### Mean nearest-neighbour distance and minimum direct gap in a set of crystals of two elements

For 13 crystals of two elements, the table lists the mean nearest-neighbour distance and minimum direct gap as computed with AM05. I ran all calculations in VASP 6.6.1.

```
crystal  structure  mean nearest-neighbour distance (Å)  minimum direct gap (eV)
SiO2        P6_222                                 1.62                    5.898
SiO2         I-42d                                 1.62                    5.889
MgO2          Pa-3                                 1.68                    4.062
TiO2      P4_2/mnm                                 1.95                    1.809
Al4C3         R-3m                                 1.96                    1.898
Li3N        P6/mmm                                 2.02                    1.249
HfO2        P2_1/c                                 2.06                    4.072
Si5Ge         Pmma                                 2.36                    0.613
Si2Ge         Imm2                                 2.37                    0.986
SiGe          Pmma                                 2.39                    0.533
HfS2        Pca2_1                                 2.50                    1.383
InP       wurtzite                                 2.55                    0.700
CdSb2       Pna2_1                                 2.80                    0.632
```

SiO2 (P6_222) shows the largest minimum direct gap in the table, 5.898 eV, while SiGe shows the smallest, 0.533 eV. In general, the mean nearest-neighbour distance is smaller where the minimum direct gap is larger, although the trend is not strict. An exception: HfO2 has a larger minimum direct gap than TiO2 (4.072 eV against 1.809 eV), yet its mean nearest-neighbour distance of 2.06 Å is larger than the 1.95 Å of TiO2. Among the crystals, 5 contain oxygen. Their mean minimum direct gap is 4.346 eV, compared with 0.999 eV for the others.